The table lists the mean nearest-neighbour distance and maximum zone-centre phonon frequency without LO shift of 7 crystals of three elements. All values were calculated with PBE in the unnamed code.

```
crystal,structure,mean nearest-neighbour distance (Å),"max. phonon at Γ, no LO shift (cm⁻¹)"
SrHfO3,I4/mcm,2.1989,794
Y4P3F3,P2/m,2.3550,519
Si2GeN4,R3m,1.8594,910
TiSi2O6,C2,1.6526,1086
KNbO3,Amm2,2.0749,606
Sr2CaCl6,I4/mmm,2.8139,269
TaAgS3,R3c,2.3644,441
```

A larger mean nearest-neighbour distance usually means a lower maximum zone-centre phonon frequency without LO shift in this table. The link is a tendency, not an exact one. One exception is SrHfO3 against KNbO3. SrHfO3 has the larger mean nearest-neighbour distance (2.1989 Å against 2.0749 Å). Yet its maximum zone-centre phonon frequency without LO shift is higher: 794 cm⁻¹ against 606 cm⁻¹.